## Table of volumes per atom for crystals that contain potassium

PBE calculations in the unnamed plane-wave code supply the volumes per atom for the 8 crystals that contain potassium of this table. Mean atomic masses come from the chemical formulas, not from the calculations.

```
crystal  structure  mean atomic mass (u)  volume per atom (Å³)
KRu      rock salt                 70.08                 28.84
K2TaO3       P-4m2                 51.19                 24.32
K2As3        P-3m1                 60.59                 31.28
KAu2H       P4/mmm                108.51                 22.61
KNbMo3        P4mm                 83.97                 22.57
KRu        WC type                 70.08                 19.78
K3W2          R-3m                 96.99                 40.46
KRu2     CdI2 type                 80.41                 26.26
```

In this table, the volume per atom and the mean atomic mass show no clear relation. K3W2 has the largest volume per atom in the table (40.46 Å³). The smallest belongs to KRu (WC type) (19.78 Å³). The volume per atom hardly separates KAu2H from KNbMo3 (22.61 Å³ against 22.57 Å³), while the mean atomic mass does (108.51 u against 83.97 u). PBE tends to give slightly larger volumes than measured. The resulting densities are slightly too low.